Using UPET 0.3.1 with PET-OMat-S+D3(BJ), Poisson's ratio, Young's modulus, elastic constant C11 and elastic constant C12 were calculated for 13 crystals that contain hydrogen. The table gives the results.

```json
[
  {"crystal": "AlHO2 (Pa-3)", "Poisson's ratio": 0.2236, "Young's modulus (GPa)": 356.38, "C11 (GPa)": 436, "C12 (GPa)": 104},
  {"crystal": "ScHO2 (Pa-3)", "Poisson's ratio": 0.2899, "Young's modulus (GPa)": 217.15, "C11 (GPa)": 295, "C12 (GPa)": 111},
  {"crystal": "InHO2 (Pa-3)", "Poisson's ratio": 0.3197, "Young's modulus (GPa)": 169.82, "C11 (GPa)": 239, "C12 (GPa)": 116},
  {"crystal": "LuHO2 (Pa-3)", "Poisson's ratio": 0.3228, "Young's modulus (GPa)": 172.93, "C11 (GPa)": 237, "C12 (GPa)": 126},
  {"crystal": "TlHO2 (Pa-3)", "Poisson's ratio": 0.3698, "Young's modulus (GPa)": 94.58, "C11 (GPa)": 162, "C12 (GPa)": 101},
  {"crystal": "Sr2CaGa3Si3H3 (R3)", "Poisson's ratio": 0.1754, "Young's modulus (GPa)": 110.81, "C11 (GPa)": 151, "C12 (GPa)": 37},
  {"crystal": "SrAlGeH (P3m1)", "Poisson's ratio": 0.1729, "Young's modulus (GPa)": 103.52, "C11 (GPa)": 143, "C12 (GPa)": 35},
  {"crystal": "CaLiH3 (cubic perovskite)", "Poisson's ratio": 0.0775, "Young's modulus (GPa)": 131.55, "C11 (GPa)": 139, "C12 (GPa)": 8},
  {"crystal": "SrGaGeH (P3m1)", "Poisson's ratio": 0.1778, "Young's modulus (GPa)": 101.66, "C11 (GPa)": 136, "C12 (GPa)": 29},
  {"crystal": "Sr2CaGa3Sn3H3 (R3)", "Poisson's ratio": 0.2187, "Young's modulus (GPa)": 76.82, "C11 (GPa)": 108, "C12 (GPa)": 30},
  {"crystal": "CaH2 (fluorite)", "Poisson's ratio": 0.2019, "Young's modulus (GPa)": 91.77, "C11 (GPa)": 106, "C12 (GPa)": 24},
  {"crystal": "Li2HCl (R-3m)", "Poisson's ratio": 0.2256, "Young's modulus (GPa)": 58.66, "C11 (GPa)": 78, "C12 (GPa)": 29},
  {"crystal": "SrH2 (fluorite)", "Poisson's ratio": 0.1866, "Young's modulus (GPa)": 67.81, "C11 (GPa)": 74, "C12 (GPa)": 17}
]
```

Between Li2HCl (58.66 GPa) and AlHO2 (356.38 GPa) lies the whole spread of Young's modulus in this table. Broadly, where the Young's modulus is higher, the elastic constant C11 is higher too. Not every pair fits. CaLiH3 has 131.55 GPa for the Young's modulus and TlHO2 has 94.58 GPa, but the elastic constant C11 of CaLiH3 (139 GPa) is lower than that of TlHO2 (162 GPa). Mean Young's modulus: 202.17 GPa for the 5 crystals that contain oxygen, 92.83 GPa for all others.